For 6 crystals that contain lithium I calculated the band gap and effective electron mass with PBEsol, using FLEUR. The results are in the table below. I used structures that had already been relaxed with PBE. The mean atomic mass column comes from the chemical formula alone.

```
crystal       structure  band gap (eV)  mean atomic mass (u)  electron mass (mₑ)
Li7AgO4           P-43m            2.3                 18.37                0.53
Li2GaInO4         P-3m1            2.0                 32.80                0.31
Li2Te      antifluorite            2.4                 47.16                0.35
Cs2LiYCl6         Fm-3m            4.8                 57.44                1.50
LiBiO2             R-3m            1.1                 61.98                0.37
LiInTe2          I4/mcm            0.4                 94.24                0.21
```

Where the effective electron mass is larger, the band gap is usually larger too. Li7AgO4 does not fit the trend. Compared with Li2Te, its effective electron mass is larger (0.53 mₑ against 0.35 mₑ), while its band gap is smaller (2.3 eV against 2.4 eV). Of all entries, Cs2LiYCl6 has the largest band gap, at 4.8 eV, and LiInTe2 has the smallest, at 0.4 eV.